# Results for films with (010) faces that contain arsenic: minimum direct gap, electron affinity and ionisation energy

The table that follows gives calculated values of minimum direct gap, electron affinity and ionisation energy for 8 films with (010) faces that contain arsenic. All calculations were run in VASP with HSE06. For the structures themselves, a prior relaxation with PBEsol was used.

<table>
<tr><th>crystal</th><th>crystal structure</th><th>film</th><th>minimum direct gap (eV)</th><th>electron affinity (eV)</th><th>ionisation energy (eV)</th></tr>
<tr><td>AlGa2AsP2(010)</td><td>Cm</td><td>7.8 Å</td><td>2.1</td><td>3.914</td><td>5.821</td></tr>
<tr><td>Al4SbAs2P(010)</td><td>Cm</td><td>8.1 Å</td><td>2.0</td><td>4.056</td><td>5.744</td></tr>
<tr><td>Al5InAs6(010)</td><td>Cm</td><td>18.3 Å</td><td>2.2</td><td>4.139</td><td>5.688</td></tr>
<tr><td>RuAs2(010)</td><td>Pnnm</td><td>12.3 Å</td><td>1.1</td><td>4.649</td><td>5.554</td></tr>
<tr><td>AlIn2SbAs2(010)</td><td>Imm2</td><td>4.3 Å</td><td>1.7</td><td>3.449</td><td>5.131</td></tr>
<tr><td>Al2BAs2P(010)</td><td>–</td><td>11 Å, P at the surface</td><td>1.5</td><td>3.808</td><td>5.102</td></tr>
<tr><td>Al3InBi3As(010)</td><td>Cm</td><td>8.9 Å</td><td>1.4</td><td>3.725</td><td>4.812</td></tr>
<tr><td>Cd2BiAs(010)</td><td>–</td><td>8 Å, Bi at the surface</td><td>0.8</td><td>3.601</td><td>4.316</td></tr>
</table>

The highest ionisation energy in the table, 5.821 eV, belongs to AlGa2AsP2(010), whereas Cd2BiAs(010) has the lowest, 4.316 eV. A higher ionisation energy generally goes along with a larger minimum direct gap in this table. A comparison of RuAs2(010) with Al2BAs2P(010) runs the other way. With 5.554 eV against 5.102 eV, the ionisation energy of RuAs2(010) is higher, while its minimum direct gap, 1.1 eV against 1.5 eV, is smaller. A mean ionisation energy of 5.556 eV holds for the 3 crystals that contain phosphorus, and one of 5.100 eV for all other entries.